Given below are maximum atomic spin moment and gap between filled and empty levels of 13 point defects in crystals that contain aluminium, as calculated with HSEsol using the unnamed code. Relaxation of the structures was done earlier, with PBE, a different method.

| crystal | crystal structure | defect | max. spin moment of an atom (μB) | gap between filled and empty levels (eV) |
|---|---|---|---|---|
| MnAl2O4 | spinel | Ga-doped, cell of 28 atoms | 4.03 | 4.06 |
| Be2Al3GaO8 | Pm | Cd-doped, cell of 42 atoms | 0.65 | 1.36 |
| Sc3AlGa2N6 | Cm | C-doped, cell of 36 atoms | 0.39 | 1.16 |
| AlGaGeO5 | Pc | Al vacancy (5-fold site), cell of 31 atoms | 0.63 | 0.91 |
| AlN | wurtzite | Al vacancy, cell of 35 atoms | 0.49 | 0.88 |
| ScAl2InO6 | R3 | In vacancy, cell of 39 atoms | 0.65 | 0.84 |
| Al3InO6 | R3 | In vacancy, cell of 39 atoms | 0.63 | 0.80 |
| AlGa5N6 | Cm | Ga vacancy (site 4 of 5), cell of 23 atoms | 0.57 | 0.51 |
| YAlGaN3 | Cm | Zn-doped, cell of 36 atoms | 0.38 | 0.43 |
| Al2GaInO6 | Cm | 25% Cd | 0.25 | 0.37 |
| Al3Ga2InN6 | P1 | Ga vacancy (site 2 of 2), cell of 35 atoms | 0.52 | 0.36 |
| Al2GaN3 | Cm | Hg-doped, cell of 36 atoms | 0.26 | 0.23 |
| AlGa4InN6 | Cm | C-doped, cell of 36 atoms | 0.31 | 0.00 |

The gap between filled and empty levels ranges from 0.00 eV for C-doped AlGa4InN6 to 4.06 eV for Ga-doped MnAl2O4. A tendency is seen: as the maximum atomic spin moment rises, the gap between filled and empty levels mostly rises with it.

The trend is not followed by the In vacancy in Al3InO6 and C-doped Sc3AlGa2N6. The maximum atomic spin moment of the In vacancy in Al3InO6 is larger (0.63 μB, against 0.39 μB for C-doped Sc3AlGa2N6), while the gap between filled and empty levels of the In vacancy in Al3InO6, at 0.80 eV, is smaller than the 1.16 eV of C-doped Sc3AlGa2N6. The mean gap between filled and empty levels is 0.59 eV for the 9 crystals that contain gallium and 1.65 eV for all others.